Minimum direct gaps of crystals of space group Cm

Listed below are 17 crystals of space group Cm together with their minimum direct gaps. These values were obtained from calculations with PBE0@PBE performed in GPAW 26.7.0. The crystal structures had been relaxed beforehand with PBEsol. Unlike the other columns, the mean atomic mass was derived from the formula of each crystal rather than calculated.

```
crystal,mean atomic mass (u),minimum direct gap (eV)
Zn3Cd3Te5Se,104.2,1.83
AlGaInSb3,96.1,1.59
Cd4Se3S,89.8,2.22
Be3CdTe4,81.2,3.27
Mg2Zn2Te3S,74.3,2.65
Ga3SbAsP,72.8,1.79
AlGa5As6,68.8,1.88
Zn4TeS3,60.7,2.60
Mg3Cd3Se2S4,58.0,2.18
AlIn3N4,53.4,1.97
AlGa2In3N6,49.6,2.40
Si3Ge2,45.9,2.04
Al3Ga2InP6,43.4,3.07
KPTeH2O3,31.0,4.89
GaPN2O,28.9,6.39
AlGaO3,28.9,5.93
Al3Ga2BN6,26.3,5.08
```

The minimum direct gap ranged from 1.59 eV for AlGaInSb3 to 6.39 eV for GaPN2O. The mean atomic mass and the minimum direct gap tended to move in opposite directions: where the mean atomic mass was higher, the minimum direct gap was usually smaller. An exception to this tendency was Be3CdTe4: its mean atomic mass was higher than that of Si3Ge2 (81.2 u against 45.9 u), yet its minimum direct gap was larger (3.27 eV against 2.04 eV). Mg2Zn2Te3S and AlIn3N4 also departed from the tendency: the mean atomic mass of Mg2Zn2Te3S was higher (74.3 u compared with 53.4 u), but its minimum direct gap (2.65 eV) was larger than the minimum direct gap of AlIn3N4 (1.97 eV). For the rest of the table the mean minimum direct gap was 2.47 eV, whereas for the 3 crystals that contain oxygen it was 5.74 eV.